**Calculated lattice parameter b, formation energy and lattice parameter a of crystals of space group Pmc2_1 that contain nitrogen**

We consider 9 crystals of space group Pmc2_1 that contain nitrogen. Their lattice parameter b, formation energy and lattice parameter a were calculated at the PET-MAD-S 1.6 level with UPET 0.3.1 and are listed in the table.

| crystal | b (Å) | formation energy (eV/atom) | a (Å) |
|---|---|---|---|
| GaAlN2 | 5.44 | -1.1643 | 3.145 |
| InAlN2 | 5.77 | -0.8508 | 3.292 |
| TaWN2 | 5.81 | -0.7522 | 2.854 |
| GaInN2 | 5.85 | -0.3707 | 3.346 |
| ScGaN2 | 5.88 | -1.2672 | 3.359 |
| Al2PN | 6.08 | -0.9614 | 3.450 |
| Ga2PN | 6.10 | -0.4129 | 3.496 |
| GaInAsN | 6.58 | -0.2662 | 3.805 |
| In2PN | 6.66 | -0.1503 | 3.833 |

The lattice parameter a ranges from 2.854 Å for TaWN2 to 3.833 Å for In2PN. In general, the lattice parameter b is larger where the lattice parameter a is larger, with some exceptions. Compared with TaWN2, GaAlN2 has a larger lattice parameter a (3.145 Å versus 2.854 Å) but a lattice parameter b that is smaller (5.44 Å versus 5.81 Å), contrary to the general tendency. A mean lattice parameter a of 3.569 Å is found for the 4 crystals that contain indium, compared with 3.261 Å for the rest.